For 11 crystals of two elements, the density and volume per atom given here were obtained from calculations with PBE, performed in VASP. The mean atomic mass follows from the formula of each compound and is included for reference, not as a calculated result.

```
crystal           density (g/cm³)  volume per atom (Å³)  mean atomic mass (u)
BiTe (Pm)                     6.6                 42.29                 168.3
Ba3Mo (P4/mmm)                5.4                 39.17                 127.0
Ge5Sn (P-62m)                 5.2                 25.63                  80.3
ScAs4 (Cmmm)                  5.3                 21.68                  68.9
Cd2Mo (P6/mmm)                9.4                 18.95                 106.9
Pr4Hg (Pm-3m)                 6.2                 41.08                 152.8
BeTe (P4mm)                   5.4                 20.99                  68.3
HfB12 (I4/mmm)                5.3                  7.48                  23.7
B3Br (R-3)                    2.9                 16.20                  28.1
KC (rock salt)                1.6                 26.90                  25.6
AgBi (rock salt)              9.9                 26.44                 158.4
```

A higher density is, for the most part, accompanied by a higher mean atomic mass. One deviation concerns Cd2Mo and Pr4Hg. The density is higher for Cd2Mo, at 9.4 g/cm³ against 6.2 g/cm³, but the mean atomic mass of Cd2Mo, 106.9 u, is lower than that of Pr4Hg, 152.8 u.

Pr4Hg has heavier atoms than Cd2Mo and is nevertheless less dense. The explanation lies in the volume per atom, which is 41.08 Å³ for Pr4Hg and 18.95 Å³ for Cd2Mo, since density is the ratio of mean atomic mass to volume per atom. In the comparison of BeTe with Ge5Sn, the expected relation is again not observed: BeTe shows the higher density (5.4 g/cm³ versus 5.2 g/cm³), and yet its mean atomic mass of 68.3 u is lower than the value of 80.3 u for Ge5Sn. The lower density of Ge5Sn compared with BeTe, despite its heavier atoms, follows from its greater volume per atom, 25.63 Å³ as opposed to 20.99 Å³. Density being mean atomic mass over volume per atom, the additional space more than compensates for the greater mass.